## Crystals of space group P3m1 that contain tin compared by volume per atom, density and formation energy

Values of volume per atom, density and formation energy were computed with LDA in VASP for 15 crystals of space group P3m1 that contain tin. They are listed below. The column of mean atomic mass is derived from the formula of each crystal rather than calculated. With LDA, volumes tend to come out slightly too small, so the calculated densities are slightly too high.

| crystal | volume per atom (Å³) | density (g/cm³) | formation energy (eV/atom) | mean atomic mass (u) |
|---|---|---|---|---|
| Sn2Se3S | 23.945 | 5.85 | -0.39 | 84 |
| Cu5Pd4Sn3 | 14.387 | 10.58 | -0.25 | 92 |
| ZnSnN2 | 13.164 | 6.69 | -0.13 | 53 |
| NiAuPdSn | 17.229 | 11.58 | -0.07 | 120 |
| Ge7Sn | 23.970 | 5.43 | 0.04 | 78 |
| Cu5Au4Sn3 | 15.851 | 12.76 | 0.05 | 122 |
| Ge3Sn | 24.930 | 5.61 | 0.05 | 84 |
| SiGe2Sn | 24.203 | 5.01 | 0.09 | 73 |
| Si3Ge3Sn2 | 23.847 | 4.70 | 0.10 | 67 |
| Si3GeSnC3 | 13.714 | 4.72 | 0.32 | 39 |
| HfSiSnC | 17.288 | 8.10 | 0.36 | 84 |
| Si5Sn6C | 24.685 | 4.85 | 0.50 | 72 |
| Sn3C | 22.753 | 6.72 | 0.56 | 92 |
| GeSn2C | 21.434 | 6.24 | 0.68 | 81 |
| GeSnPb4C2 | 24.286 | 8.92 | 1.00 | 131 |

The mean atomic mass and the density tend to increase together: crystals with a higher mean atomic mass mostly have a higher density. Ge7Sn has a higher mean atomic mass than ZnSnN2 (78 u against 53 u), but its density is lower (5.43 g/cm³ against 6.69 g/cm³). The lower density of Ge7Sn compared with ZnSnN2 follows from the room its atoms occupy, 23.970 Å³ per atom against 13.164 Å³. This outweighs their higher mean mass. The mean density is 5.80 g/cm³ for the 7 crystals that contain germanium and 8.39 g/cm³ for all other crystals in the table. The highest density in the table is that of Cu5Au4Sn3, 12.76 g/cm³, and the lowest is that of Si3Ge3Sn2, 4.70 g/cm³.